## Computed minimum direct gaps of crystals of space group Pmm2 that contain oxygen

Computed values of the minimum direct gaps are given for 11 crystals of space group Pmm2 that contain oxygen. We used PBE within GPAW. All structures had been relaxed with PBEsol before these calculations. The calculations do not produce the mean atomic mass. We obtain it from the formula of each crystal.

<table>
<tr><th>crystal</th><th>minimum direct gap (eV)</th><th>mean atomic mass (u)</th></tr>
<tr><td>Mg3ZnO4</td><td>2.93</td><td>25.3</td></tr>
<tr><td>Hf3TiO8</td><td>2.90</td><td>59.3</td></tr>
<tr><td>Sr2HfTiO6</td><td>2.79</td><td>49.8</td></tr>
<tr><td>Ba2ZrTiO6</td><td>2.76</td><td>51.0</td></tr>
<tr><td>ZrHf2TiO8</td><td>2.37</td><td>52.0</td></tr>
<tr><td>Na2TaNbO6</td><td>2.19</td><td>41.6</td></tr>
<tr><td>Sr2TaBiO6</td><td>2.18</td><td>66.1</td></tr>
<tr><td>Li2TaNbO6</td><td>2.04</td><td>38.4</td></tr>
<tr><td>TiPbBi2O6</td><td>1.61</td><td>76.9</td></tr>
<tr><td>ZrPbBi2O6</td><td>1.12</td><td>81.2</td></tr>
<tr><td>HfPbBi2O6</td><td>1.09</td><td>90.0</td></tr>
</table>

Crystals with a higher mean atomic mass tend to have a smaller minimum direct gap. The trend is not strict. Hf3TiO8 and Li2TaNbO6 form an exception. Hf3TiO8 leads in mean atomic mass, with 59.3 u against 38.4 u. Its minimum direct gap is larger nonetheless, with 2.90 eV against 2.04 eV. Among these crystals, the minimum direct gap is largest for Mg3ZnO4 (2.93 eV). It is smallest for HfPbBi2O6 (1.09 eV).